# A comparison of degree of spin polarisation near the Fermi level and net spin moment per atom for crystals that contain molybdenum

In the following table I have gathered the degree of spin polarisation near the Fermi level and net spin moment per atom of 12 crystals that contain molybdenum, which were obtained from PBE calculations carried out in Quantum ESPRESSO.

\begin{tabular}{lrrr}
\hline
crystal & structure & degree of spin polarisation (\%) & net moment per atom (μB) \\
\hline
CrMoN2 & R-3m & 39.67 & 0.697 \\
MoO2 & P4\_2/mnm & 69.11 & 0.665 \\
MnGa2Mo & P2\_1/m & 8.70 & 0.611 \\
Zn2CoMo & P4/mmm & 57.33 & 0.432 \\
Ba2FeMoO6 & Fm-3m & 100.00 & 0.400 \\
CoIrMo6 & Pm-3 & 11.90 & 0.265 \\
CrNi6Mo & Pmm2 & 25.13 & 0.213 \\
KLaMoO4 & I4mm & 47.91 & 0.210 \\
TaCo5IrMo & Amm2 & 12.09 & 0.208 \\
La2ZnMoO6 & R-3 & 100.00 & 0.200 \\
CaLa2MoO6 & R-3 & 100.00 & 0.200 \\
Co2IrMo & P4/mmm & 7.41 & 0.196 \\
\hline
\end{tabular}

Comparing the net spin moment per atom with the degree of spin polarisation near the Fermi level, no clear relation between the two can be seen for these crystals.